Below are 10 crystals of two elements. The columns give their Fermi velocities. These values come from LDA calculations in GPAW. All structures had been relaxed with rev-vdW-DF2 before this step. The mean atomic mass is a property of the formula. The calculations do not produce it.

```
crystal    structure  mean Fermi velocity (×10⁵ m/s)  mean atomic mass (u)
GaTe       rock salt                          11.007                 98.66
PdBr2           R-3m                           2.385                 88.74
Ge2C          I4/mmm                           8.811                 52.42
FeTe          P4/nmm                           2.579                 91.72
NiSe          P4/nmm                           3.023                 68.83
NiSe     zinc blende                           5.255                 68.83
SiC        rock salt                           5.110                 20.05
CuO           P4/nmm                           4.809                 39.77
NiSe       NiAs type                           4.041                 68.83
NiTe2      CdI2 type                           5.891                104.63
```

The mean atomic mass and the Fermi velocity seem unrelated in this set. The highest Fermi velocity belongs to GaTe, with 11.007 ×10⁵ m/s. The lowest belongs to PdBr2, with 2.385 ×10⁵ m/s.